### Band gap, electron affinity and ionisation energy of films with (110) faces

For 14 films with (110) faces, the band gap, electron affinity and ionisation energy were calculated at the LAK level using VASP. The results are collected in the following table. These calculations start from structures relaxed with r2SCAN.

| crystal | crystal structure | film | band gap (eV) | electron affinity (eV) | ionisation energy (eV) |
|---|---|---|---|---|---|
| LiCl(110) | rock salt | 14.3 Å | 5.829 | 1.3 | 7.2 |
| ZnS(110) | zinc blende | 11.6 Å | 3.251 | 3.2 | 6.5 |
| RbNaF2(110) | P4/mmm | 13.2 Å | 5.223 | 0.7 | 6.0 |
| InAgSe2(110) | I-42d | 8.6 Å | 1.599 | 4.3 | 5.9 |
| AlN(110) | zinc blende | 12.4 Å | 3.252 | 2.6 | 5.9 |
| GaP(110) | zinc blende | 9.6 Å | 1.578 | 4.1 | 5.7 |
| ZnTe(110) | zinc blende | 4.3 Å | 2.718 | 2.8 | 5.5 |
| BeSiAs2(110) | I-42d | 11.3 Å | 0.867 | 4.6 | 5.5 |
| BAs(110) | zinc blende | 22.0 Å | 0.723 | 4.6 | 5.3 |
| GaAs(110) | zinc blende | 8.0 Å | 1.464 | 3.8 | 5.3 |
| CaC2(110) | I4/mmm | 16.2 Å | 1.937 | 3.3 | 5.2 |
| InAs(110) | zinc blende | 10.7 Å | 1.141 | 4.0 | 5.2 |
| TiCoBi(110) | half-Heusler | 6.3 Å | 0.200 | 4.0 | 4.2 |
| NbN(110) | I4_1md | 5.1 Å | 0.292 | 2.8 | 3.0 |

Crystals with a larger band gap tend to have a higher ionisation energy as well. An exception: CaC2(110) has a larger band gap than BeSiAs2(110) (1.937 eV and 0.867 eV), but the ionisation energy of CaC2(110), 5.2 eV, is lower than that of BeSiAs2(110), 5.5 eV. The ionisation energy ranges from 3.0 eV for NbN(110) to 7.2 eV for LiCl(110).